**Ionisation energy and band gap for a set of films with (11-20) faces**

The values of ionisation energy and band gap in this table are calculated, not measured. They come from PBE runs in GPAW for 9 films with (11-20) faces.

```
crystal            crystal structure             film  ionisation energy (eV)  band gap (eV)
MgZnO2(11-20)                   R-3m            6.1 Å                   4.929           1.04
InAuTe2(11-20)                  P3m1            9.3 Å                   5.063           0.91
Al3AsP2(11-20)                  P3m1            3.9 Å                   5.905           2.17
InAu2BiSb2(11-20)                R3m            4.6 Å                   4.468           0.55
Si3Sn(11-20)                    P3m1  8.1 Å, H-capped                   4.782           1.52
Ga2SbAs(11-20)                   R3m            4.2 Å                   5.045           1.21
Na3Li3Sb2(11-20)                P3m1            7.6 Å                   3.347           0.67
MgO(11-20)                  P6_3/mmc            3.5 Å                   5.530           3.06
SiGe(11-20)                     R-3m  7.9 Å, H-capped                   4.635           1.14
```

The ionisation energy and the band gap tend to rise together. Some crystals do not follow this. Compare InAuTe2(11-20) with Si3Sn(11-20). The ionisation energy of InAuTe2(11-20) is higher, at 5.063 eV versus 4.782 eV. Its band gap, at 0.91 eV versus 1.52 eV, is smaller all the same. The 3 crystals that contain antimony have a mean ionisation energy of 4.287 eV. The others have a mean of 5.141 eV.